## Crystals that contain sulfur: volume per atom, Poisson's ratio and Young's modulus

For each of 8 crystals that contain sulfur, volume per atom, Poisson's ratio and Young's modulus are given. These were obtained with MACE-MPA-0+D3(BJ), run in MACE.

| crystal | structure | volume per atom (Å³) | Poisson's ratio | Young's modulus (GPa) |
|---|---|---|---|---|
| AlGa3In4Se4S4 | Pm | 25.90 | 0.232 | 45 |
| AlGaIn2Se2S2 | Pm | 25.76 | 0.243 | 47 |
| SiGeS4 | Pbcm | 24.59 | 0.339 | 20 |
| Sn3Se4S2 | Cm | 24.53 | 0.243 | 46 |
| AlGa9In2Se3S9 | P31m | 23.68 | 0.239 | 55 |
| Sn3Se2S4 | P-1 | 23.23 | 0.239 | 59 |
| PtSnS4 | P2/m | 20.46 | 0.266 | 72 |
| Zr3Hf3SN6O2 | Cm | 12.64 | 0.333 | 189 |

The largest volume per atom is found for AlGa3In4Se4S4 (25.90 Å³), the smallest for Zr3Hf3SN6O2 (12.64 Å³). Where the volume per atom is larger, the Young's modulus is usually lower. Compare AlGa3In4Se4S4 (volume per atom 25.90 Å³, Young's modulus 45 GPa) with SiGeS4 (volume per atom 24.59 Å³, Young's modulus 20 GPa). AlGa3In4Se4S4 has the larger volume per atom, yet the higher Young's modulus. Averaged over the 5 crystals that contain selenium, the volume per atom is 24.62 Å³. Over the remaining crystals it is 19.23 Å³.